All 6 crystals of space group Imma in the table were calculated in Quantum ESPRESSO with PBEsol, and the band gap, Poisson's ratio and Young's modulus given are the resulting values.

```
crystal	band gap (eV)	Poisson's ratio	Young's modulus (GPa)
VRu	0.00	0.310	308
SnSO	0.79	0.250	94
K2Mg2SbP	1.49	0.238	41
K2Li2TeS	2.62	0.245	34
K2Li2SeS	2.85	0.242	44
MgAlGaO4	3.92	0.295	225
```

The Young's modulus and the Poisson's ratio go roughly together in this table, in that a higher Young's modulus usually comes with a higher Poisson's ratio. Comparing K2Mg2SbP and K2Li2TeS shows an exception. The Young's modulus is higher for K2Mg2SbP (41 GPa) than for K2Li2TeS (34 GPa). The Poisson's ratio, however, is lower for K2Mg2SbP (0.238) than for K2Li2TeS (0.245).

Band gaps calculated with PBEsol are usually smaller than measured ones. Whether all of these crystals can be made is not something these calculations show. Some of them have only ever been modelled.